## A table of films with (010) faces and their work function and density of states near the Fermi level

This table covers 16 films with (010) faces. Its columns show the work function and density of states near the Fermi level. Each value is the result of a calculation with PBEsol, done in CP2K 2026.2. The crystal structures were relaxed beforehand with a different method, r2SCAN.

| crystal | crystal structure | film | work function (eV) | DOS within 0.2 eV of the Fermi level (states/eV per atom) |
|---|---|---|---|---|
| TiTaAl3Co(010) | Amm2 | 7.3 Å | 4.330 | 0.689 |
| HfTiC(010) | Cmmm | 15.3 Å | 3.534 | 0.648 |
| PdIrGe2(010) | Pmc2_1 | 6.2 Å | 4.469 | 0.330 |
| ZrNb2CN2(010) | Immm | 4.5 Å | 3.046 | 0.443 |
| WMo2(010) | Fmmm | 6.7 Å | 5.081 | 0.919 |
| Ta5NbC3N3(010) | Amm2 | 13.6 Å | 4.640 | 0.339 |
| Ta2NbCN2(010) | Amm2 | 13.7 Å | 4.649 | 0.389 |
| Pd5PtSi3(010) | Amm2 | 11.1 Å | 4.740 | 0.274 |
| HfTiSi2(010) | P2_1/m | 3.7 Å | 4.285 | 0.738 |
| TaWMo3(010) | Cm | 8.9 Å | 4.541 | 0.760 |
| Ti2WMoC4(010) | C2/m | 6.1 Å | 4.292 | 0.483 |
| TiCoSi4(010) | Amm2 | 3.5 Å | 4.756 | 0.748 |
| Ta2WMoSi8(010) | Cmm2 | 4.0 Å | 4.620 | 0.933 |
| CoNiSiGe(010) | Pmc2_1 | 17.5 Å | 4.443 | 0.352 |
| La5As4P(010) | Immm | 12.2 Å | 3.708 | 0.071 |
| Mo2Si3Ge(010) | Amm2 | 4.6 Å | 4.393 | 0.643 |

At the top for work function stands WMo2(010), with 5.081 eV. At the bottom stands ZrNb2CN2(010), with 3.046 eV. Knowing the density of states near the Fermi level of a crystal in this table tells you little about its work function. Group the crystals by whether they contain carbon. The 5 that do have a mean work function of 4.032 eV. The others have 4.488 eV. Compare HfTiC(010) and Mo2Si3Ge(010). Their density of states near the Fermi level barely differs: 0.648 states/eV per atom against 0.643 states/eV per atom. Their work function does: 3.534 eV against 4.393 eV.